The table lists longitudinal speed of sound and product of resistivity and mean free path for 7 crystals that contain indium. All values were calculated with PBEsol in the unnamed plane-wave code.

\begin{tabular}{lrrr}
\hline
crystal & structure & longitudinal speed of sound (km/s) & resistivity × mean free path (×10⁻¹⁶ Ω m²) \\
\hline
Sc3InO & Pm-3m & 6.228 & 14.508 \\
In2Ir & P4/mmm & 3.877 & 15.906 \\
InCu4Ag & F-43m & 4.444 & 9.201 \\
In3CoNi2 & Cmmm & 4.853 & 12.732 \\
V2In & I4/mmm & 5.895 & 12.110 \\
SrMg2InGe & I4mm & 4.467 & 22.867 \\
InAg2Au & P-6m2 & 3.400 & 11.280 \\
\hline
\end{tabular}

Sorting these crystals by product of resistivity and mean free path gives no clear order in longitudinal speed of sound. Of these crystals, Sc3InO has the highest longitudinal speed of sound, at 6.228 km/s. InAg2Au has the lowest longitudinal speed of sound, at 3.400 km/s.